## Calculated lattice parameter b, formation energy, lattice parameter c and volume per atom of crystals of space group Pmm2 that contain iodine

This table holds 6 crystals of space group Pmm2 that contain iodine. For each one it gives the lattice parameter b, formation energy, lattice parameter c and volume per atom, as calculated with PET-OMAD-S in UPET.

```json
[
  {"crystal": "BaCaIN", "b (Å)": 4.2471, "formation energy (eV/atom)": -1.045, "c (Å)": 7.738, "volume per atom (Å³)": 32.7},
  {"crystal": "SrCaPI", "b (Å)": 4.8057, "formation energy (eV/atom)": -1.151, "c (Å)": 7.286, "volume per atom (Å³)": 41.3},
  {"crystal": "SrCaAsI", "b (Å)": 4.9219, "formation energy (eV/atom)": -1.160, "c (Å)": 7.213, "volume per atom (Å³)": 43.2},
  {"crystal": "BaCaPI", "b (Å)": 4.9511, "formation energy (eV/atom)": -1.147, "c (Å)": 7.581, "volume per atom (Å³)": 44.4},
  {"crystal": "BaPbPI", "b (Å)": 5.1497, "formation energy (eV/atom)": -0.633, "c (Å)": 8.350, "volume per atom (Å³)": 46.3},
  {"crystal": "BaCaAsI", "b (Å)": 5.0958, "formation energy (eV/atom)": -1.162, "c (Å)": 7.437, "volume per atom (Å³)": 46.4}
]
```

The table shows a trend. When the lattice parameter c is larger, the formation energy is mostly higher too. SrCaPI and BaCaAsI are a counterexample. With 7.437 Å against 7.286 Å, BaCaAsI has the larger lattice parameter c. But its formation energy is lower: -1.162 eV/atom, against -1.151 eV/atom for SrCaPI. BaPbPI has the largest lattice parameter c in the table, 8.350 Å. SrCaAsI has the smallest, 7.213 Å.